## Calculated density, bulk modulus, minimum optical phonon frequency and elastic constant C13 of crystals of three elements

For 18 crystals of three elements I computed the density, bulk modulus, minimum optical phonon frequency and elastic constant C13 with SevenNet-0+D3(BJ) in SevenNet. The table gives the results.

| crystal | structure | density (g/cm³) | bulk modulus (GPa) | min. optical phonon at Γ (cm⁻¹) | C13 (GPa) |
|---|---|---|---|---|---|
| In3BiO6 | R3 | 7.808 | 135.7 | 103.6 | 97 |
| Ga5In2N7 | I-4m2 | 6.359 | 164.8 | 71.2 | 138 |
| TiSiO4 | I4_1md | 4.242 | 270.5 | 153.8 | 203 |
| NaTaO2 | P6_3/mmc | 9.061 | 173.5 | 62.2 | 94 |
| In6BSb7 | R3 | 5.802 | 41.4 | 37.1 | 33 |
| In2BiAs | P-4m2 | 6.413 | 41.7 | 40.4 | 37 |
| LiInO2 | P4/nmm | 5.441 | 107.5 | 53.4 | 85 |
| GaInS2 | P-6m2 | 4.356 | 37.0 | 25.5 | 15 |
| Bi3SbS6 | R3m | 6.253 | 37.0 | 16.1 | 25 |
| CrMoS4 | P-6m2 | 4.684 | 81.5 | 34.9 | 40 |
| MgGeBr6 | R3 | 4.065 | 12.5 | 51.4 | 4 |
| Ga4TeSe3 | P3m1 | 5.157 | 28.7 | 18.7 | 12 |
| GaIn4P5 | R3m | 4.652 | 64.8 | 39.2 | 44 |
| MgSn5O6 | P4mm | 5.651 | 24.8 | 10.5 | 3 |
| MgTiO3 | R3c | 3.878 | 163.2 | 221.6 | 101 |
| LiInO2 | P4_12_12 | 4.713 | 67.2 | 41.8 | 53 |
| AlInO3 | R3c | 6.104 | 169.9 | 139.7 | 94 |
| Al3InO6 | R3 | 5.090 | 201.2 | 168.7 | 111 |

The highest elastic constant C13 I found is that of TiSiO4 (203 GPa). The lowest elastic constant C13 is that of MgSn5O6 (3 GPa). Most crystals with a higher elastic constant C13 also have a higher bulk modulus. One exception is MgTiO3: its elastic constant C13 is higher than that of NaTaO2 (101 GPa against 94 GPa), yet its bulk modulus is lower (163.2 GPa against 173.5 GPa). The mean elastic constant C13 is 93 GPa for the 9 crystals that contain oxygen and 39 GPa for the remaining ones.